Computed shear modulus, maximum zone-centre phonon frequency without LO shift and elastic constant C44 for a set of crystals that contain oxygen

Calculations with PET-OMat-S in UPET supply the shear modulus, maximum zone-centre phonon frequency without LO shift and elastic constant C44 of the 16 crystals that contain oxygen gathered in the following table.

```
crystal,shear modulus (GPa),"max. phonon at Γ, no LO shift (cm⁻¹)",C44 (GPa)
Li2TaAsO6 (P4/m),111,853.48,88.52
KBaV2O6 (Fm-3m),107,479.84,116.19
NdNiO3 (cubic perovskite),93,658.87,79.72
WSeO2 (P4/mmm),88,632.95,46.99
Sr2VPtO6 (P4/mmm),76,758.78,62.50
Al2NiO4 (spinel),76,741.38,107.16
AlCuO2 (R-3m),74,728.60,32.89
TaSi2BiO8 (I-4m2),73,1020.83,65.31
Sr2NiOsO6 (P4/mmm),62,721.81,64.55
SrAs2O6 (P-31m),56,708.64,39.84
Sr2PdWO6 (Fm-3m),51,819.23,36.44
CaAl2GeO6 (Fm-3m),50,763.50,44.06
CaFe4HgO8 (R3m),50,641.20,44.50
AlInAu2O4 (R-3m),42,660.42,22.97
TaGaCu4O8 (I-4m2),34,832.25,25.91
MgCu4O5 (I-4m2),21,528.43,38.38
```

Here the elastic constant C44 and the maximum zone-centre phonon frequency without LO shift appear to vary independently of each other.